Calculations with PBE in GPAW 26.7.0 supplied the defect formation energy, outward shift of the neighbours and maximum shift of a host atom shown for the 10 point defects in crystals that contain silicon in this table.

\begin{tabular}{lrrrrr}
\hline
crystal & crystal structure & defect & defect formation energy (eV) & mean outward shift of neighbours (Å) & max. shift of a host atom (Å) \\
\hline
SiC & zinc blende & Si vacancy, cell of 31 atoms & 7.157 & 0.174 & 0.174 \\
Si5Ge & P3m1 & Si vacancy (site 7 of 10), cell of 35 atoms & 3.372 & -0.186 & 0.245 \\
Si4SnC5 & P3m1 & Si vacancy (site 4 of 4), cell of 29 atoms & 7.273 & 0.262 & 0.291 \\
Si7Ge & C2/m & Si vacancy (site 2 of 5), cell of 31 atoms & 3.381 & -0.279 & 0.426 \\
Si2GeSn & P-4m2 & Sn vacancy, cell of 31 atoms & 2.692 & -0.440 & 0.626 \\
Si2P2O & Cmc2\_1 & P vacancy, cell of 29 atoms & 2.827 & -0.355 & 0.724 \\
SiGe & Imm2 & Si vacancy (next to 2 Ge and 2 Si), −1\% biaxial strain in the (001) plane, cell of 31 atoms & 1.992 & 0.196 & 0.843 \\
Si13Ge3 & Cm & Si vacancy (site 9 of 13), cell of 31 atoms & 2.809 & 0.208 & 0.849 \\
Si4Ge3C & P-43m & C vacancy, cell of 31 atoms & -0.110 & -0.246 & 1.766 \\
Si3Sn & R3 & Sn vacancy (site 3 of 3), cell of 23 atoms & 2.889 & -0.599 & 1.983 \\
\hline
\end{tabular}

Crystals with a higher defect formation energy tend to have a smaller maximum shift of a host atom, though the trend is not strict. Among the crystals that break the pattern are the Sn vacancy in Si3Sn and the Sn vacancy in Si2GeSn, where a higher defect formation energy for the Sn vacancy in Si3Sn (2.889 eV against 2.692 eV) goes with a larger maximum shift of a host atom (1.983 Å against 0.626 Å). The defect energies are for neutral defects, where atoms are exchanged with the pure elements.